# A worked example: band gap, effective electron mass, effective hole mass and volume per atom in crystals of space group R3m

Each row of the table is one of 8 crystals of space group R3m, and the columns give the band gap, effective electron mass, effective hole mass and volume per atom. These values were obtained by calculation with r2SCAN in the unnamed code.

\begin{tabular}{lrrrr}
\hline
crystal & band gap (eV) & electron mass (mₑ) & hole mass (mₑ) & volume per atom (Å³) \\
\hline
MgInAsSe & 1.03 & 0.085 & 0.2 & 27.65 \\
Cd5Te4Se & 0.83 & 0.096 & 0.2 & 33.93 \\
Zn3Be2Te3Se2 & 1.37 & 0.174 & 0.3 & 23.92 \\
Al5Sb3P2 & 0.77 & 0.182 & 0.3 & 25.68 \\
Lu2YAlN4 & 0.58 & 0.246 & 0.4 & 12.37 \\
Y2ScAlN4 & 0.64 & 0.281 & 0.4 & 12.22 \\
AlGa4P5 & 1.87 & 0.348 & 0.3 & 20.32 \\
CuSeCN & 2.16 & 0.543 & 0.5 & 19.54 \\
\hline
\end{tabular}

The largest volume per atom belongs to Cd5Te4Se (33.93 Å³), the smallest to Y2ScAlN4 (12.22 Å³). There is a tendency here, though not a strict law. A larger effective hole mass generally goes with a smaller volume per atom. The trend breaks for CuSeCN and Y2ScAlN4: CuSeCN has a larger effective hole mass (0.5 mₑ, against 0.4 mₑ for Y2ScAlN4), but the volume per atom of CuSeCN is larger, at 19.54 Å³ against 12.22 Å³.